Calculations with SCAN in VASP gave density and density of states near the Fermi level for 12 crystals that contain nitrogen. The table collects the results. The column of mean atomic mass needs no calculation. The formula fixes it.

| crystal | mean atomic mass (u) | density (g/cm³) | DOS within 0.2 eV of the Fermi level (states/eV per atom) |
|---|---|---|---|
| B4AsN3 (Pmm2) | 20.0 | 4.378 | 0.01 |
| Ti5C2N3 (R-3m) | 30.5 | 5.207 | 0.32 |
| Ti4VCN4 (R3m) | 31.0 | 5.484 | 0.44 |
| Ti2N (rutile) | 36.6 | 4.939 | 0.46 |
| Ti3Nb2C2N3 (R3m) | 39.5 | 6.362 | 0.41 |
| TiMoCN (R3m) | 42.5 | 7.065 | 0.36 |
| ScV2IN2 (P-6m2) | 50.3 | 6.004 | 0.69 |
| Zr4CN3 (Pm-3m) | 52.4 | 7.085 | 0.29 |
| Ga4SbN3 (P-43m) | 55.3 | 6.083 | 0.20 |
| La2WMoN6 (Pmm2) | 64.2 | 7.836 | 0.07 |
| HfMo3N4 (P2/m) | 65.3 | 10.495 | 0.42 |
| ZrHf2RuN4 (Pmmm) | 75.7 | 11.242 | 0.33 |

Of the crystals in the table, ScV2IN2 has the highest density of states near the Fermi level, at 0.69 states/eV per atom. The lowest density of states near the Fermi level belongs to B4AsN3, at 0.01 states/eV per atom. Sorting the table by the density does not bring the densities of states near the Fermi level into any clear order. Compare ScV2IN2 and Ga4SbN3. Their density is almost equal: 6.004 g/cm³ and 6.083 g/cm³. Their density of states near the Fermi level is not: 0.69 states/eV per atom and 0.20 states/eV per atom.